### Table of shear modulus, bulk modulus, volume per atom and formation energy for crystals that contain platinum

For 12 crystals that contain platinum I have put together the shear modulus, bulk modulus, volume per atom and formation energy below. None of these numbers are measured. They come from PET-OMat-S calculations run in UPET.

| crystal | shear modulus (GPa) | bulk modulus (GPa) | volume per atom (Å³) | formation energy (eV/atom) |
|---|---|---|---|---|
| AgPtSn2 (P-3m1) | 19 | 67 | 22.7 | −0.28 |
| Al9Ni2Pt (P4/mmm) | 33 | 118 | 14.3 | −0.31 |
| Fe3Pt (Cu3Au type) | 38 | 133 | 13.1 | −0.08 |
| Mn2NiPt (Pmmm) | 56 | 139 | 13.6 | −0.20 |
| PdPtSi4 (R-3m) | 30 | 139 | 15.5 | −0.18 |
| MnFePdPt (Pmm2) | 70 | 157 | 14.4 | −0.20 |
| Mn2Fe2Ni7Pt5 (P2) | 91 | 165 | 12.9 | −0.21 |
| Co3Ni2Pt (I4_1/amd) | 94 | 168 | 11.7 | −0.03 |
| PdPtGe (P-62m) | 38 | 169 | 15.8 | −0.49 |
| Mn3FeNi7Pt5 (P2) | 90 | 172 | 12.9 | −0.23 |
| Co2Ni4PtIrSi8 (Pm) | 75 | 176 | 12.8 | −0.54 |
| ZnNi3Pt2 (C2/m) | 69 | 198 | 12.9 | −0.18 |

There is a tendency for a higher bulk modulus to go with a higher shear modulus. It is a tendency, not a strict rule. An example that does not fit is ZnNi3Pt2, whose bulk modulus of 198 GPa is higher than the 165 GPa of Mn2Fe2Ni7Pt5, while its shear modulus, at 69 GPa, is lower than the 91 GPa of Mn2Fe2Ni7Pt5.

Likewise, PdPtGe has a higher bulk modulus than MnFePdPt (169 GPa and 157 GPa), but the shear modulus of PdPtGe is lower than that of MnFePdPt, with 38 GPa against 70 GPa. The bulk modulus is highest for ZnNi3Pt2 (198 GPa) and lowest for AgPtSn2 (67 GPa). A similar bulk modulus does not guarantee a similar shear modulus. PdPtGe and Mn3FeNi7Pt5 sit at 169 GPa and 172 GPa, yet their shear modulus values are 38 GPa and 90 GPa.